**Crystals of space group Imm2: calculated mean nearest-neighbour distance and formation energy**

We calculated the mean nearest-neighbour distance and formation energy of 9 crystals of space group Imm2 with PET-OMAD-S+D3(BJ), using UPET 0.3.1, and the results are collected in the following table. Unlike the other columns, the mean atomic mass is determined by the formula alone and is not a result of the calculations.

| crystal | mean nearest-neighbour distance (Å) | formation energy (eV/atom) | mean atomic mass (u) |
|---|---|---|---|
| ZnCdHgS3 | 2.408 | -0.5764 | 79.09 |
| Mg5Te2Se2S | 2.561 | -1.0508 | 56.67 |
| YScAlN3 | 2.132 | -1.7087 | 33.81 |
| GaIn2AsN2 | 2.093 | -0.1230 | 67.05 |
| Zn3Se2S | 2.337 | -0.6886 | 64.36 |
| Ga5As3P2 | 2.360 | -0.3084 | 63.53 |
| Al2In5As6N | 2.461 | -0.1119 | 77.97 |
| YScGaN3 | 2.175 | -1.3964 | 40.93 |
| ZnHg2Te3 | 2.661 | -0.1283 | 141.56 |

Among the crystals considered, Al2In5As6N has the highest formation energy (-0.1119 eV/atom) and YScAlN3 the lowest (-1.7087 eV/atom). Crystals with a higher mean atomic mass tend to have a higher formation energy as well.

An exception is ZnCdHgS3: its mean atomic mass (79.09 u) is higher than that of GaIn2AsN2 (67.05 u), yet its formation energy (-0.5764 eV/atom) is lower than that of GaIn2AsN2 (-0.1230 eV/atom). Those 3 crystals that contain arsenic show a mean formation energy of -0.1811 eV/atom, whereas the others show -0.9249 eV/atom.